Computed elastic constant C33, density of states near the Fermi level and elastic constant C13 for crystals that contain hafnium

The elastic constant C33, density of states near the Fermi level and elastic constant C13 shown here for 13 crystals that contain hafnium come from PBEsol calculations run in VASP.

| crystal | structure | C33 (GPa) | DOS within 0.2 eV of the Fermi level (states/eV per atom) | C13 (GPa) |
|---|---|---|---|---|
| Hf2Rh | I4/mcm | 169 | 1.3 | 91 |
| ZrHfZn | I4mm | 133 | 0.9 | 100 |
| Hf2Al3Pd | R-3m | 274 | 0.9 | 90 |
| Hf2Ni3S2 | R-3m | 291 | 0.7 | 124 |
| ZrHfAsC | P3m1 | 225 | 0.7 | 144 |
| HfTaSi2 | P4/mmm | 368 | 0.5 | 41 |
| Hf3Pd5 | P4/mmm | 292 | 0.5 | 128 |
| HfGeN2 | P4/mmm | 392 | 0.4 | 109 |
| HfTaB2 | P4/mmm | 515 | 0.3 | 79 |
| HfTa3C4 | P4/mmm | 691 | 0.3 | 137 |
| Hf2NbC2N | I4mm | 590 | 0.3 | 114 |
| HfTa2C3 | P-3m1 | 561 | 0.3 | 188 |
| Hf2TaC3 | I4/mmm | 645 | 0.2 | 111 |

The elastic constant C33 and the density of states near the Fermi level mostly move in opposite directions, so a higher elastic constant C33 usually means a lower density of states near the Fermi level. Compare Hf2Rh with ZrHfZn. Although the elastic constant C33 of Hf2Rh is higher (169 GPa against 133 GPa), its density of states near the Fermi level is higher, at 1.3 states/eV per atom against 0.9 states/eV per atom. Among these, HfTa3C4 has the highest elastic constant C33 (691 GPa) and ZrHfZn has the lowest elastic constant C33 (133 GPa). On average, the elastic constant C33 is 556 GPa for the 5 crystals that contain tantalum and 296 GPa for the rest.